### Defect formation energy, maximum shift of a host atom, outward shift of the neighbours and maximum atomic spin moment of point defects in crystals that contain cobalt

Each row holds one of 9 point defects in crystals that contain cobalt, with its defect formation energy, maximum shift of a host atom, outward shift of the neighbours and maximum atomic spin moment as calculated by PBEsol in VASP.

| crystal | crystal structure | defect | defect formation energy (eV) | max. shift of a host atom (Å) | mean outward shift of neighbours (Å) | max. spin moment of an atom (μB) |
|---|---|---|---|---|---|---|
| Zr6Al16Co7 | Fm-3m | Zr-on-Co antisite (site 1 of 2), cell of 29 atoms | 3.999 | 0.175 | 0.175 | 0.1 |
| Co2Pd | Immm | Pd vacancy, cell of 26 atoms | 2.243 | 0.259 | -0.065 | 1.9 |
| Al3FeCo2Ni2 | I4mm | Co-on-Al antisite (site 1 of 3), cell of 32 atoms | 1.530 | 0.082 | -0.014 | 2.7 |
| CoCu | WC type | Cu-on-Co antisite, cell of 36 atoms | 0.260 | 0.028 | 0.014 | 1.5 |
| EuAl9CoPd | P-6m2 | Co-on-Al antisite (10-fold site), cell of 24 atoms | 0.126 | 0.350 | -0.144 | 6.6 |
| Ti2NbCo8W | Pmm2 | Ti vacancy (next to 12 Co, 2 Nb and 2 Ti), cell of 23 atoms | 3.228 | 0.278 | -0.025 | 0.2 |
| Ba2CoWO6 | Fm-3m | O vacancy, cell of 29 atoms | 4.389 | 0.167 | 0.108 | 2.4 |
| NbCo4W | F-43m | W-on-Co antisite, cell of 24 atoms | 0.703 | 0.104 | 0.034 | 0.0 |
| FeCo2WSb2 | Pmma | Sb vacancy (next to 5 Co, 4 Fe and 2 W), cell of 23 atoms | 0.040 | 1.119 | -0.397 | 2.4 |

The table's largest outward shift of the neighbours belongs to the Zr-on-Co antisite in Zr6Al16Co7 (0.175 Å), its smallest to the Sb vacancy in FeCo2WSb2 (-0.397 Å). The data show a tendency for the outward shift of the neighbours to follow the defect formation energy, so crystals with a higher defect formation energy mostly show a larger outward shift of the neighbours. The Pd vacancy in Co2Pd breaks the pattern relative to the Cu-on-Co antisite in CoCu. Its defect formation energy is higher (2.243 eV against 0.260 eV), while its outward shift of the neighbours is smaller (-0.065 Å against 0.014 Å).

The defects are neutral, and their energies refer to atoms exchanged with the pure elements.